Using UPET 0.3.1 at the PET-MAD-S 1.6+D3(BJ) level, the elastic constant C11 and volume per atom were worked out for 7 crystals that contain barium, as the table shows.

\begin{tabular}{lrr}
\hline
crystal & C11 (GPa) & volume per atom (Å³) \\
\hline
BaZnSbF (P4/nmm) & 99.91 & 23.59 \\
Ba2Hf2N3F3 (P-4m2) & 249.04 & 15.35 \\
BaZnPF (P4/nmm) & 117.26 & 19.94 \\
Rb2BaZnF6 (P4/mmm) & 95.61 & 19.96 \\
BaLiTeF (P4/nmm) & 85.31 & 24.22 \\
BaTiO3 (cubic perovskite) & 310.18 & 12.61 \\
BaSr3F8 (R-3m) & 113.58 & 16.93 \\
\hline
\end{tabular}

Crystals with a larger volume per atom mostly had a lower elastic constant C11. Not every pair followed this tendency. BaZnSbF had the larger volume per atom (23.59 Å³ against 19.96 Å³ for Rb2BaZnF6), yet its elastic constant C11 was higher: 99.91 GPa against 95.61 GPa.